Calculated band gap, ionisation energy and electron affinity for films with (110) faces

The following values of band gap, ionisation energy and electron affinity were obtained by calculation for 14 films with (110) faces. All calculations used r2SCAN as implemented in VASP. The structures used were those relaxed previously with PBE, a separate method.

\begin{tabular}{lrrrrr}
\hline
crystal & crystal structure & film & band gap (eV) & ionisation energy (eV) & electron affinity (eV) \\
\hline
SnO2(110) & I-42d & 6.2 Å & 2.087 & 8.1 & 6.0 \\
PtSnSe4(110) & Imma & 8.2 Å & 0.451 & 5.7 & 5.3 \\
AlP(110) & zinc blende & 5.8 Å & 0.673 & 5.8 & 5.1 \\
GaP(110) & zinc blende & 9.7 Å & 1.293 & 5.6 & 4.3 \\
InBi(110) & – & 10 Å, Bi at the surface & 0.325 & 4.3 & 4.0 \\
CuInS2(110) & I-42d & 3.9 Å & 1.616 & 5.5 & 3.9 \\
NaAgO(110) & half-Heusler & 4.0 Å & 1.037 & 4.9 & 3.9 \\
HfSiO4(110) & I4\_1/amd & 9.4 Å & 4.923 & 8.3 & 3.3 \\
SiC(110) & zinc blende & 12.4 Å, H-capped & 2.194 & 5.3 & 3.1 \\
Na2HgO2(110) & I4/mmm & 9.8 Å & 2.234 & 5.1 & 2.8 \\
MgO(110) & rock salt & 6.0 Å & 2.505 & 4.9 & 2.4 \\
NaCl(110) & rock salt & 18.1 Å & 5.144 & 6.6 & 1.4 \\
KBH4(110) & F-43m & 7.1 Å & 5.824 & 6.6 & 0.8 \\
CsRbClF(110) & P4mm & 9.5 Å & 5.219 & 5.9 & 0.7 \\
\hline
\end{tabular}

Of all entries, SnO2(110) has the largest electron affinity (6.0 eV) and CsRbClF(110) the smallest (0.7 eV). The data indicate that a smaller electron affinity is usually found alongside a larger band gap. SnO2(110) and InBi(110) do not follow the tendency. The band gap is 2.087 eV for SnO2(110) and 0.325 eV for InBi(110), so larger for SnO2(110), while the electron affinity of SnO2(110) (6.0 eV) is larger than that of InBi(110) (4.0 eV).